VASP calculations at the r2SCAN level gave the extinction coefficient at 589 nm and effective electron mass of the 16 crystals that contain copper listed here.

```
crystal      structure  extinction coefficient at 589 nm  electron mass (mₑ)
AlCuO2        P6_3/mmc                              0.00               0.718
CuCSN           P6_3mc                              0.00               0.759
CuCNO           P6_3mc                              0.00               0.644
CuBSeS             P-4                              0.00               0.480
CuBSe2           I-42d                              0.00               0.423
YCuS2            P-4m2                              0.09               0.315
CuTeCN          P6_3mc                              0.21               0.668
MgCuAgSiSe4        I-4                              0.23               0.160
CuSiPS             R3m                              0.44               0.335
ZnCuAgSiSe4        I-4                              0.47               0.119
GaInCu2S4        I-42m                              0.47               0.130
AlGaCu2Se4         I-4                              0.49               0.123
CuSiSbS            R3m                              0.78               0.232
Cu2SiSe3            Cc                              0.79               0.122
GaCuSe2          I-42d                              1.06               0.076
CuSiBiS            R3m                              1.18               0.201
```

As a rule, a larger effective electron mass goes with a lower extinction coefficient at 589 nm in this table. One exception: CuSiBiS has a larger effective electron mass than ZnCuAgSiSe4 (0.201 mₑ against 0.119 mₑ), while its extinction coefficient at 589 nm is higher (1.18 against 0.47). Averaged over the 6 crystals that contain silicon, the extinction coefficient at 589 nm is 0.65. The remaining crystals average 0.23. Calculations of this kind do not show whether all of these crystals can be made, and some exist only on paper.